Using VASP 6.6.1 and PBE, we determined the band gap, electron affinity and ionisation energy of 6 films that contain cadmium. The table summarizes these results. All calculations used structures previously relaxed with r2SCAN.

```
crystal	crystal structure	film	band gap (eV)	electron affinity (eV)	ionisation energy (eV)
CaCd2P2(11-20)	P-3m1	6.4 Å	0.5	3.980	4.463
CdGeAs2(110)	I-42d	16.8 Å	0.5	4.395	4.934
CdSe(11-20)	wurtzite	6.4 Å	1.8	4.062	5.827
CdZnS2(11-20)	R3m	9.9 Å	1.9	4.043	5.947
MgCdSeS(11-20)	P3m1	8.3 Å	2.3	3.893	6.229
CdHClO(11-20)	P6_3mc	9.1 Å	2.9	4.039	6.966
```

The ionisation energy tended to rise with the band gap. The ionisation energy ranged from 4.463 eV for CaCd2P2(11-20) to 6.966 eV for CdHClO(11-20).